For this report I calculated the minimum optical phonon frequency, bulk modulus and Debye temperature of 10 crystals of space group Cm with PET-OMat-S+D3(BJ), using UPET 0.3.1, and the results are collected in the table. The column with the mean atomic mass only depends on the formula, so it is not a calculated result.

\begin{tabular}{lrrrr}
\hline
crystal & min. optical phonon at Γ (cm⁻¹) & bulk modulus (GPa) & elastic Debye temperature (K) & mean atomic mass (u) \\
\hline
Sc5AlGaN7 & 115.76 & 208.99 & 815.17 & 30.0 \\
TaNb2Bi3 & 48.44 & 125.35 & 214.78 & 165.6 \\
AlGa2P2N & 111.73 & 100.00 & 499.80 & 40.4 \\
Al3B2SbAs4 & 31.94 & 79.50 & 348.89 & 52.4 \\
Al5As4P & 79.35 & 75.42 & 401.07 & 46.6 \\
AlGa2SbP2 & 69.82 & 70.20 & 359.35 & 58.4 \\
BeCd5SeS5 & 37.01 & 59.95 & 230.38 & 67.5 \\
ZnCd5SeS5 & 36.25 & 58.70 & 218.86 & 72.2 \\
Al2In4SbAs5 & 21.21 & 55.04 & 248.10 & 84.1 \\
Bi3SbTe5Se & 32.89 & 36.22 & 161.50 & 146.6 \\
\hline
\end{tabular}

Of all the crystals in the table, Sc5AlGaN7 has the highest Debye temperature (815.17 K) and Bi3SbTe5Se the lowest (161.50 K). When I compared the mean atomic mass with the Debye temperature, a higher mean atomic mass was most of the time linked to a lower Debye temperature. For TaNb2Bi3 and Bi3SbTe5Se, the relation is reversed. The mean atomic mass of TaNb2Bi3 is higher (165.6 u against 146.6 u), but its Debye temperature is higher (214.78 K against 161.50 K).